Calculations with PBEsol in VASP 6.6.1 give the effective hole mass, effective electron mass, mean nearest-neighbour distance and density of 13 crystals that contain barium, collected in the table below.

```json
[
  {"crystal": "BaSi6N8", "structure": "Imm2", "hole mass (mₑ)": 1.76, "electron mass (mₑ)": 1.1, "mean nearest-neighbour distance (Å)": 1.79, "density (g/cm³)": 3.9},
  {"crystal": "BaNa2SiSe4", "structure": "I-42m", "hole mass (mₑ)": 0.96, "electron mass (mₑ)": 0.4, "mean nearest-neighbour distance (Å)": 2.55, "density (g/cm³)": 4.0},
  {"crystal": "Ba2H3NO6", "structure": "P-62m", "hole mass (mₑ)": 1.27, "electron mass (mₑ)": 3.3, "mean nearest-neighbour distance (Å)": 1.37, "density (g/cm³)": 4.2},
  {"crystal": "Ba4SeS3", "structure": "Pm-3m", "hole mass (mₑ)": 0.51, "electron mass (mₑ)": 0.4, "mean nearest-neighbour distance (Å)": 3.19, "density (g/cm³)": 4.6},
  {"crystal": "BaGaBO3F2", "structure": "P6_3/m", "hole mass (mₑ)": 2.74, "electron mass (mₑ)": 0.5, "mean nearest-neighbour distance (Å)": 1.77, "density (g/cm³)": 5.2},
  {"crystal": "Ba2CdHgS4", "structure": "Pmn2_1", "hole mass (mₑ)": 0.69, "electron mass (mₑ)": 0.3, "mean nearest-neighbour distance (Å)": 2.65, "density (g/cm³)": 5.6},
  {"crystal": "BaGa2As2", "structure": "P2_1/c", "hole mass (mₑ)": 0.43, "electron mass (mₑ)": 0.4, "mean nearest-neighbour distance (Å)": 2.65, "density (g/cm³)": 5.6},
  {"crystal": "BaZrSn2O7", "structure": "Imma", "hole mass (mₑ)": 1.02, "electron mass (mₑ)": 0.3, "mean nearest-neighbour distance (Å)": 2.11, "density (g/cm³)": 6.5},
  {"crystal": "Ba2CuAg3O4", "structure": "C2/m", "hole mass (mₑ)": 0.70, "electron mass (mₑ)": 1.3, "mean nearest-neighbour distance (Å)": 2.08, "density (g/cm³)": 6.9},
  {"crystal": "Ba3HfAl2O8", "structure": "Cm", "hole mass (mₑ)": 1.81, "electron mass (mₑ)": 0.5, "mean nearest-neighbour distance (Å)": 2.05, "density (g/cm³)": 7.0},
  {"crystal": "Ba3CdSn4O12", "structure": "Pmm2", "hole mass (mₑ)": 1.66, "electron mass (mₑ)": 0.2, "mean nearest-neighbour distance (Å)": 2.16, "density (g/cm³)": 7.2},
  {"crystal": "Ba2PbO4", "structure": "Pbam", "hole mass (mₑ)": 1.65, "electron mass (mₑ)": 0.4, "mean nearest-neighbour distance (Å)": 2.33, "density (g/cm³)": 7.4},
  {"crystal": "Ba3HfSn2O9", "structure": "P4/mmm", "hole mass (mₑ)": 1.79, "electron mass (mₑ)": 0.3, "mean nearest-neighbour distance (Å)": 2.23, "density (g/cm³)": 7.6}
]
```

Ba4SeS3 tops the list for mean nearest-neighbour distance with 3.19 Å, while Ba2H3NO6 comes last with 1.37 Å. Where the effective hole mass is larger, the mean nearest-neighbour distance is mostly smaller. Not every pair fits. With an effective hole mass of 1.65 mₑ, Ba2PbO4 is ahead of Ba2CuAg3O4 at 0.70 mₑ, but its mean nearest-neighbour distance of 2.33 Å is larger than the 2.08 Å of Ba2CuAg3O4.